**Calculated band gaps of crystals that contain chlorine**

We calculate the band gaps of 9 crystals that contain chlorine with PBE0, using VASP, and collect the values in the table below. A relaxation with PBEsol precedes these calculations and supplies the crystal structures. The formula alone fixes the mean atomic mass, so this column is not a calculated result.

| crystal | mean atomic mass (u) | band gap (eV) |
|---|---|---|
| LiCl (rock salt) | 21.20 | 8.690 |
| Li2BrCl (P4/mmm) | 32.31 | 7.724 |
| YClO (P4/nmm) | 46.79 | 7.136 |
| K4Br3Cl (Im-3m) | 53.94 | 6.240 |
| Cs2AlCuCl6 (P-3m1) | 56.90 | 4.866 |
| K2TiCl6 (Fm-3m) | 37.64 | 4.151 |
| CsRbTlBiCl6 (F-43m) | 84.44 | 3.136 |
| CsRbPb2IBr2Cl3 (Pmm2) | 102.58 | 3.087 |
| Cs2InAgCl6 (Fm-3m) | 70.12 | 3.011 |

Cs2InAgCl6 marks the lower end of the band gap values with 3.011 eV, and LiCl the upper end with 8.690 eV. The table shows a tendency for the mean atomic mass to decrease as the band gap increases.

Counter to this tendency, the mean atomic mass of K4Br3Cl (53.94 u) is higher than that of K2TiCl6 (37.64 u), even though the band gap of K4Br3Cl is larger (6.240 eV vs 4.151 eV). The 4 crystals that contain caesium have a mean band gap of 3.525 eV, the others a mean of 6.788 eV.